Below are the maximum atomic spin moment, Fermi velocity, degree of spin polarisation near the Fermi level and volume per atom of 12 crystals that contain cobalt. They were calculated with PBEsol. The program was GPAW 26.7.0.

| crystal | structure | max. spin moment of an atom (μB) | mean Fermi velocity (×10⁵ m/s) | degree of spin polarisation (%) | volume per atom (Å³) |
|---|---|---|---|---|---|
| CoNiCu2 | P4mm | 1.605 | 3.29 | 52.93 | 10.9 |
| AlFeCo2 | Heusler | 2.689 | 5.97 | 56.58 | 11.2 |
| Co2NiRh | Cmmm | 1.665 | 3.09 | 47.34 | 11.4 |
| CoNi2Rh | Heusler | 1.863 | 1.80 | 56.87 | 11.6 |
| MnAlCoNi | P4mm | 3.027 | 3.51 | 35.00 | 11.6 |
| Co2NiPt | Pmmm | 1.780 | 2.88 | 70.17 | 11.8 |
| CoNiGe2 | P4/mmm | 0.473 | 3.79 | 35.09 | 12.2 |
| GaCo2Re | Heusler | 1.312 | 1.78 | 0.18 | 12.3 |
| CoIr | P3m1 | 1.623 | 3.48 | 20.94 | 12.5 |
| TiTaCoRu | Pmmm | 1.213 | 3.40 | 25.56 | 14.3 |
| Ti3Co | P4/mmm | 0.355 | 2.29 | 5.16 | 14.5 |
| CdCoSe2 | R3m | 1.582 | 2.67 | 26.83 | 22.8 |

As a rule, a higher degree of spin polarisation near the Fermi level goes with a smaller volume per atom in this table. Compare CdCoSe2 with GaCo2Re. The degree of spin polarisation near the Fermi level is higher for CdCoSe2 (26.83 % against 0.18 %). The volume per atom is larger for CdCoSe2 (22.8 Å³ against 12.3 Å³). This runs against the tendency. No crystal in the table has a volume per atom above that of CdCoSe2, which is 22.8 Å³. None has a volume per atom below that of CoNiCu2, which is 10.9 Å³.